Calculations with PBEsol, run in VASP, provide the defect formation energy and maximum shift of a host atom of the 9 point defects in crystals that contain germanium listed below.

| crystal | crystal structure | defect | defect formation energy (eV) | max. shift of a host atom (Å) |
|---|---|---|---|---|
| Si5GeN8 | Pm | Kr interstitial, cell of 29 atoms | 4.18 | 0.2 |
| Si5GeSn2 | Cmm2 | Sn-on-Ge antisite, cell of 32 atoms | 0.32 | 0.1 |
| Si2GeSnC2 | P3m1 | C vacancy (next to 4 Si), cell of 23 atoms | -0.72 | 1.3 |
| SiGe5N8 | Pm | Ge vacancy (site 2 of 5), cell of 27 atoms | 9.40 | 0.2 |
| SiGe15 | P3m1 | Ge vacancy (site 10 of 15), cell of 47 atoms | 2.14 | 0.5 |
| Y2MgGe2 | P4/mbm | Mg vacancy, cell of 29 atoms | 1.99 | 0.1 |
| GeO2 | P4_12_12 | O vacancy, cell of 23 atoms | 0.55 | 0.4 |
| Ge2SiN4 | Cc | Ge-on-Si antisite, cell of 28 atoms | 2.32 | 0.1 |
| Ge3N4 | P31c | Cu interstitial, cell of 29 atoms | 3.09 | 0.3 |

No clear relation between the defect formation energy and the maximum shift of a host atom appears in this table.